Point defects in crystals that contain hafnium: distance to the site's neighbours, change in volume per atom and density of states near the Fermi level

I calculated the distance to the site's neighbours, change in volume per atom and density of states near the Fermi level of 11 point defects in crystals that contain hafnium with PBEsol in Quantum ESPRESSO, and the results are in the table below.

```
crystal,crystal structure,defect,mean distance to neighbours (Å),change in volume (%),DOS within 0.4 eV of the Fermi level (states/eV per atom)
Zr2HfN3,P-6m2,16.7% W,2.207,-0.968,0.28
HfTaC2,R-3m,"Ti-doped, cell of 28 atoms",2.239,-1.202,0.27
Hf2TiC2N,I4mm,"Mo-doped, cell of 30 atoms",2.248,-1.190,0.23
Hf8C5,R-3m,12.5% Zr,2.278,0.550,0.42
Zr2HfNbN4,P-6m2,"O-doped, cell of 32 atoms",2.288,0.162,0.34
Hf3CN2,P2/m,25% O,2.330,0.276,0.28
HfTiN2,P4/mmm,6.25% P,2.374,3.389,0.39
Hf2TiIrSi4,Pm,25% Zr,2.652,0.455,0.47
YHfC4,Pmmm,16.7% Ca,2.788,0.334,0.21
HfFe2,cubic Laves,25% Zr,2.895,0.404,0.85
Hf2Pd,I4/mmm,25% Zr,3.117,0.745,0.66
```

As a rule, a larger distance to the site's neighbours goes with a larger change in volume per atom in this table, with some exceptions. This does not hold for YHfC4 with 16.7% Ca and Hf8C5 with 12.5% Zr. Although YHfC4 with 16.7% Ca has a larger distance to the site's neighbours, 2.788 Å against 2.278 Å, its change in volume per atom of 0.334 % is smaller than the 0.550 % of Hf8C5 with 12.5% Zr.